**Crystals of space group P1 that contain oxygen: formation energy and lattice parameter a**

We report the formation energy and lattice parameter a of 16 crystals of space group P1 that contain oxygen. The values were obtained from PBE calculations in CP2K. Unlike the other columns, the mean atomic mass was not calculated but taken from the formula.

```
crystal         formation energy (eV/atom)  mean atomic mass (u)  a (Å)
Bi6Sb2AsPCl2O8                      −0.864                 90.11  6.686
ZrTiSi2O8                           −2.979                 26.94  5.679
Zr2HfTiO8                           −3.358                 44.73  5.106
Si3GeP4SeO                          −0.430                 37.58  6.008
ZrHfTi6O16                          −3.139                 33.87  5.686
SiGeSO3                             −1.649                 30.13  4.961
SiGeSn2O8                           −1.582                 38.84  5.088
ZrHfTi2O8                           −3.232                 41.12  4.977
Hf3WO8                              −3.049                 70.61  5.080
TaNbO5                              −2.768                 50.55  5.522
Ba3GeSnB6O16                        −2.380                 34.23  5.209
SiO2                                −2.675                 20.03  4.952
CaAlGa3O7                           −2.276                 32.35  5.654
Si2As3PO14                          −1.480                 26.79  4.529
Ti2SiGeN4O2                         −1.429                 28.45  5.207
TaNbSb2O10                          −1.863                 48.38  4.905
```

The data give no clear sign that the mean atomic mass depends on the formation energy.